### Electron affinity, ionisation energy and minimum direct gap of sheets that contain bismuth

For 13 sheets that contain bismuth, the electron affinity, ionisation energy and minimum direct gap listed here come from calculations with HSE06@PBE, carried out in GPAW. Before these calculations, the crystal structures had been relaxed with a different method, PBE+D3(BJ).

```
crystal                                    form  electron affinity (eV)  ionisation energy (eV)  minimum direct gap (eV)
BiBr3                              single layer                   3.954                   7.712                    3.925
LiBiBr4                            single layer                   4.202                   7.540                    3.584
YBiI6                              single layer                   3.138                   7.075                    3.970
Bi2S3               parallel, S over a deeper S                   5.124                   6.393                    1.269
Bi4TeSe5                           single layer                   4.746                   6.163                    1.868
Bi2Te2S                            single layer                   4.208                   5.739                    1.848
Bi2Se3                                 3 layers                   4.984                   5.697                    0.713
InBi2SbTe3Se3                          2 layers                   4.638                   5.378                    0.953
BiSb3Te2Se4                            2 layers                   4.535                   5.372                    0.861
Bi2Te3                     parallel, Te over Te                   4.101                   5.310                    1.318
Bi2S2O                                 2 layers                   4.337                   5.221                    0.914
CaBiS2F                            single layer                   3.988                   5.141                    1.153
BiSbTe3        turned 180°, Te over a deeper Te                   4.118                   4.885                    0.815
```

Of all the crystals listed, YBiI6 has the largest minimum direct gap, namely 3.970 eV, and Bi2Se3 the smallest, namely 0.713 eV. Broadly speaking, a higher ionisation energy goes hand in hand with a larger minimum direct gap in this table. Bi2Se3 and CaBiS2F go against the tendency: Bi2Se3 has the higher ionisation energy of the two (5.697 eV against 5.141 eV), while its minimum direct gap is smaller (0.713 eV against 1.153 eV). The 3 crystals in the table that contain antimony have a mean minimum direct gap of 0.876 eV, compared with 2.056 eV for the rest.